Using GPAW 26.7.0 with PBE, I calculated the minimum direct gap and effective hole mass of 10 crystals that contain germanium, and these are the values. I used structures that had been relaxed beforehand with r2SCAN.

```
crystal            minimum direct gap (eV)  hole mass (mₑ)
ZnGeO3 (R3c)                           1.8             2.4
Hf2SiGeO8 (Cmm2)                       2.9             2.1
SiGeSnN4 (P2_1/m)                      1.8             1.6
ZrSi2GeO8 (C2/m)                       3.0             1.5
MgGeN2 (R-3m)                          2.9             0.7
ZrTiGe2O6 (I4mm)                       2.7             0.7
MgGeO2 (R-3m)                          1.5             0.5
GeTe (R3m)                             0.8             0.2
Si3Ge (P3m1)                           0.8             0.2
SiGe (wurtzite)                        0.5             0.2
```

In general, where the minimum direct gap is larger, the effective hole mass tends to be larger too. An exception to this tendency: ZrSi2GeO8 has a minimum direct gap of 3.0 eV, above the 1.8 eV of ZnGeO3, but its effective hole mass (1.5 mₑ) is smaller than that of ZnGeO3 (2.4 mₑ). The minimum direct gap ranges from 0.5 eV for SiGe to 3.0 eV for ZrSi2GeO8.

Some of these crystals exist only on paper, and calculations like these do not tell whether all of them can be made.